I calculated the mean nearest-neighbour distance and formation energy of 12 crystals that contain nitrogen with PBE. The program used was Quantum ESPRESSO. The results are collected in the table.

| crystal | structure | mean nearest-neighbour distance (Å) | formation energy (eV/atom) |
|---|---|---|---|
| TaRuN2 | P-6 | 2.042 | −0.3183 |
| Ta2Ru2CN3 | P3m1 | 2.044 | 0.0305 |
| Ru2Mo2CN3 | P3m1 | 2.051 | 0.2344 |
| LaHfNO2 | Pmma | 2.158 | −2.6943 |
| TaMo3N4 | R-3m | 2.171 | −0.2550 |
| Sc2AlInN4 | C2/m | 2.175 | −1.0798 |
| MoN | NiAs type | 2.177 | −0.4176 |
| ZrNb4C2N3 | R-3m | 2.221 | −0.9164 |
| NbN | I4_1md | 2.224 | −1.1382 |
| TaNbN2 | Ama2 | 2.228 | −1.1643 |
| Zr2Hf3N5 | C2/m | 2.260 | −1.7448 |
| YSc2N3 | Immm | 2.276 | −1.8043 |

The mean nearest-neighbour distance ranges from 2.042 Å for TaRuN2 to 2.276 Å for YSc2N3. Crystals with a larger mean nearest-neighbour distance tend to have a lower formation energy. This is a general trend and not a strict rule.

The trend does not hold for ZrNb4C2N3 and LaHfNO2. ZrNb4C2N3 has a mean nearest-neighbour distance of 2.221 Å, while LaHfNO2 has 2.158 Å. However, ZrNb4C2N3 has a formation energy of −0.9164 eV/atom, which is higher than the −2.6943 eV/atom of LaHfNO2. The tendency also fails for Ru2Mo2CN3 and TaRuN2. Ru2Mo2CN3 has a mean nearest-neighbour distance of 2.051 Å, while TaRuN2 has 2.042 Å. So Ru2Mo2CN3 has the larger mean nearest-neighbour distance. Its formation energy is higher, though, with 0.2344 eV/atom against −0.3183 eV/atom for TaRuN2.

Calculations of this kind do not show whether all of these crystals can be made. Some of them exist only on paper.